Calculations with r2SCAN in the unnamed plane-wave code gave substitution energy and distance to the site's neighbours for 8 point defects in crystals that contain vanadium. The results are listed below.

```
crystal  crystal structure                      defect  substitution energy (eV)  mean distance to neighbours (Å)
VB2                 P6/mmm   N-doped, cell of 24 atoms                     3.638                             1.64
VO2               P4_2/mnm  Rh-doped, cell of 24 atoms                     4.678                             2.02
BiVO4             I4_1/amd   S-doped, cell of 36 atoms                     3.153                             2.11
VCoSi         half-Heusler  Fe-doped, cell of 48 atoms                     1.227                             2.32
V5SiB2              I4/mcm  Nb-doped, cell of 32 atoms                     0.365                             2.33
ZrV2           cubic Laves  Mn-doped, cell of 24 atoms                    −0.896                             2.42
VZn3            Cu3Au type  Ga-doped, cell of 32 atoms                    −0.578                             2.68
TiVSiGe               Pmm2  Ta-doped, cell of 32 atoms                     0.611                             2.80
```

The distance to the site's neighbours is largest for Ta-doped TiVSiGe (2.80 Å) and smallest for N-doped VB2 (1.64 Å). Crystals with a larger distance to the site's neighbours mostly have a lower substitution energy. Ta-doped TiVSiGe does not follow this. Its distance to the site's neighbours is larger than that of Mn-doped ZrV2, 2.80 Å against 2.42 Å. Yet its substitution energy is higher: 0.611 eV against −0.896 eV.

All defects are neutral. Energies refer to exchange of atoms with the pure elements.